## Computed ionisation energy, minimum direct gap and electron affinity for films that contain phosphorus

Calculated values of ionisation energy, minimum direct gap and electron affinity for 10 films that contain phosphorus are collected in the table. All calculations used LAK and were run in VASP. Structural relaxation preceded these calculations and used r2SCAN.

| crystal | crystal structure | film | ionisation energy (eV) | minimum direct gap (eV) | electron affinity (eV) |
|---|---|---|---|---|---|
| P3N5(100) | Imm2 | 3.9 Å | 5.1 | 0.292 | 4.963 |
| OsP2(010) | Pnnm | 5.9 Å | 5.3 | 0.779 | 4.814 |
| Sr3P4(010) | Fdd2 | 12.9 Å | 3.4 | 1.278 | 2.165 |
| AlInSbP(11-20) | P3m1 | 6.4 Å | 5.4 | 1.450 | 4.198 |
| Al5SbAs2P2(010) | Imm2 | 8.1 Å | 5.1 | 1.576 | 3.995 |
| Al2PN(11-20) | R3m | 6.9 Å | 5.5 | 2.015 | 3.536 |
| GaInP2(11-20) | P3m1 | 10.0 Å | 5.6 | 2.153 | 3.684 |
| B4PN3(010) | Cm | 6.8 Å | 5.9 | 2.416 | 4.075 |
| Al2GaIn2P5(11-20) | R3m | 4.0 Å | 6.1 | 2.661 | 3.524 |
| AlPO4(110) | C222_1 | 5.1 Å | 8.9 | 6.574 | 2.303 |

At the top of the minimum direct gap scale stands AlPO4(110) with 6.574 eV, at the bottom P3N5(100) with 0.292 eV. Ordered by ionisation energy, the crystals fall roughly into the same order of minimum direct gap. P3N5(100) is an exception: its ionisation energy is higher than that of Sr3P4(010) (5.1 eV against 3.4 eV), yet its minimum direct gap is smaller (0.292 eV against 1.278 eV).